# A comparison of shear modulus, Poisson's ratio and mean nearest-neighbour distance in crystals with the rock-salt structure

This table reports calculated shear modulus, Poisson's ratio and mean nearest-neighbour distance for 6 crystals with the rock-salt structure. All values come from WC calculations performed in SIESTA.

```
crystal  shear modulus (GPa)  Poisson's ratio  mean nearest-neighbour distance (Å)
CdSe                      32             0.32                               2.8117
LiH                       46             0.07                               2.0021
LaS                       45             0.29                               2.9174
CdS                       38             0.31                               2.6979
CsBr                       7             0.29                               3.5898
CdTe                      25             0.33                               2.9895
```

With a mean nearest-neighbour distance of 3.5898 Å, CsBr stands at the top of the set. LiH stands at the bottom, with 2.0021 Å. On the whole, a higher shear modulus is accompanied by a smaller mean nearest-neighbour distance. LaS and CdSe go against this tendency. LaS has the higher shear modulus of the two (45 GPa against 32 GPa). Yet its mean nearest-neighbour distance is larger: 2.9174 Å against 2.8117 Å. In the sequence CdS 2.6979 Å, CdSe 2.8117 Å, CdTe 2.9895 Å, only one element changes, descending one group of the periodic table, and each step raises the mean nearest-neighbour distance.